# Table of lattice parameter a, band gap and density for crystals of space group P-4m2 that contain sulfur

We calculated the lattice parameter a, band gap and density of 10 crystals of space group P-4m2 that contain sulfur. The method was LDA, and the program was SIESTA. The results are in the table. The mean atomic mass in the table followed directly from each formula.

| crystal | a (Å) | band gap (eV) | density (g/cm³) | mean atomic mass (u) |
|---|---|---|---|---|
| Hg2TeS | 4.36 | 0.0 | 8.0 | 140.21 |
| Hg2SeS | 4.23 | 0.0 | 7.9 | 128.05 |
| Pb2SO | 4.66 | 0.0 | 8.9 | 115.61 |
| CdPbS2 | 4.29 | 1.0 | 5.5 | 95.93 |
| CdHgS2 | 4.12 | 0.3 | 6.4 | 94.28 |
| HfSnS4 | 4.31 | 0.0 | 5.7 | 70.91 |
| ZrHfS4 | 4.32 | 0.5 | 5.7 | 66.33 |
| MoSnS4 | 4.26 | 0.0 | 5.1 | 57.15 |
| ZrSnS4 | 4.35 | 0.0 | 4.5 | 56.36 |
| TiSO | 3.34 | 0.7 | 3.2 | 31.98 |

The density ranged from 3.2 g/cm³ for TiSO to 8.9 g/cm³ for Pb2SO. We saw a tendency in the table. Where the mean atomic mass was higher, the density was mostly higher too.

Compare CdPbS2 with HfSnS4. The mean atomic mass of CdPbS2 was 95.93 u, that of HfSnS4 was 70.91 u. The density came to 5.5 g/cm³ and 5.7 g/cm³. So the density of CdPbS2 was lower, against the tendency. CdPbS2 had heavier atoms than HfSnS4 but a lower density. The reason was space. The volume per atom was 29.000 Å³ for CdPbS2 and 20.528 Å³ for HfSnS4. Dividing mass by this volume put CdPbS2 behind. Among the crystals that contain mercury, 3 in all, the density averaged 7.4 g/cm³. The remaining crystals averaged 5.5 g/cm³.